**Densities of states near the Fermi level: results for crystals of four elements**

We ran WC calculations in SIESTA 5.4.2 for 8 crystals of four elements. The table shows the resulting densities of states near the Fermi level. The relaxed structures come from PBE. The mean atomic mass was not computed. It is taken from each formula.

```
crystal,structure,mean atomic mass (u),DOS within 0.2 eV of the Fermi level (states/eV per atom)
Hg2Sn2Te3Se,P4/mmm,137.5,0.34
Ni2Pt2Si3Ge,Pm,83.1,0.26
TaNbWC3,Imm2,82.3,0.40
Ga2InAs2N,P3m1,69.7,0.14
Ba2ZrRuO6,Fm-3m,56.3,0.27
ZrTaNbO6,P3m1,51.2,0.72
ZrNbGeO6,P3m1,39.2,0.32
YSc3BN5,R3m,30.5,0.02
```

Across the table, the density of states near the Fermi level ranges from 0.02 states/eV per atom for YSc3BN5 to 0.72 states/eV per atom for ZrTaNbO6. Sorted by density of states near the Fermi level, the crystals show no clear pattern in mean atomic mass. The mean density of states near the Fermi level is 0.48 states/eV per atom for the 3 crystals that contain niobium and 0.21 states/eV per atom for the rest.